Below are electron affinity, band gap and ionisation energy of 14 films that contain gallium. They come from HSE06@PBE calculations run in GPAW. These calculations start from structures already relaxed with PBEsol.

| crystal | crystal structure | film | electron affinity (eV) | band gap (eV) | ionisation energy (eV) |
|---|---|---|---|---|---|
| NbGaO4(010) | Cmmm | 10.0 Å | 4.8 | 3.651 | 8.43 |
| GaInS3(10-10) | R32 | 5.5 Å | 4.1 | 3.028 | 7.12 |
| AlGa2P3(11-20) | P3m1 | 3.9 Å | 3.5 | 2.705 | 6.19 |
| Ga2Se3(010) | Cc | 11.7 Å | 3.8 | 2.147 | 5.92 |
| AlGaS3(100) | C2/m | 15.1 Å | 5.0 | 1.998 | 6.99 |
| Ga4TeSe5(010) | – | 12 Å, Te at the surface | 3.7 | 1.906 | 5.64 |
| AlGaSe3(010) | Cm | 7.6 Å | 4.1 | 1.835 | 5.91 |
| Al2GaAsP2(010) | Imm2 | 11.7 Å | 4.0 | 1.693 | 5.73 |
| GaAlAs2(11-20) | R3m | 18.0 Å | 4.0 | 1.500 | 5.48 |
| Ga3AsP2(010) | Imm2 | 17.5 Å | 4.0 | 1.500 | 5.51 |
| GaIn2AsP2(010) | Imm2 | 18.4 Å | 3.9 | 1.472 | 5.34 |
| GaAs(110) | zinc blende | 18.1 Å | 3.8 | 1.442 | 5.24 |
| Ga5As3P2(100) | Imm2 | 5.9 Å | 4.7 | 0.821 | 5.52 |
| AlGa3SbAs3(010) | Cm | 6.1 Å | 4.6 | 0.643 | 5.29 |

- On the whole, the band gap follows the ionisation energy upward.
- One exception involves Ga5As3P2(100) and GaAlAs2(11-20). Of the two, Ga5As3P2(100) has the higher ionisation energy, 5.52 eV to 5.48 eV. Its band gap, at 0.821 eV, is smaller than the 1.500 eV of GaAlAs2(11-20).
- The mean band gap is 1.296 eV among the 7 crystals that contain arsenic. It is 2.467 eV among the others.